This entry holds the net spin moment per atom and lattice parameter a of 8 crystals of space group R3, as calculated with LDA in VASP 6.6.1.

| crystal | net moment per atom (μB) | a (Å) |
|---|---|---|
| HfTiFe2O6 | 0.40 | 4.938 |
| CoGeBi2O6 | 0.30 | 5.493 |
| LaScTiAlO6 | 0.10 | 5.249 |
| Zn4CdCuO6 | 0.08 | 5.604 |
| Co3RuSi3Ge | 0.08 | 6.324 |
| ZrTiMn2O6 | 0.00 | 5.180 |
| HfTiMn2O6 | 0.00 | 5.126 |
| TiMn2SnO6 | 0.00 | 5.163 |

Taking the 3 crystals that contain manganese separately, their mean net spin moment per atom comes to 0.00 μB, while the others average 0.19 μB. In this table I see no clear relation between lattice parameter a and net spin moment per atom.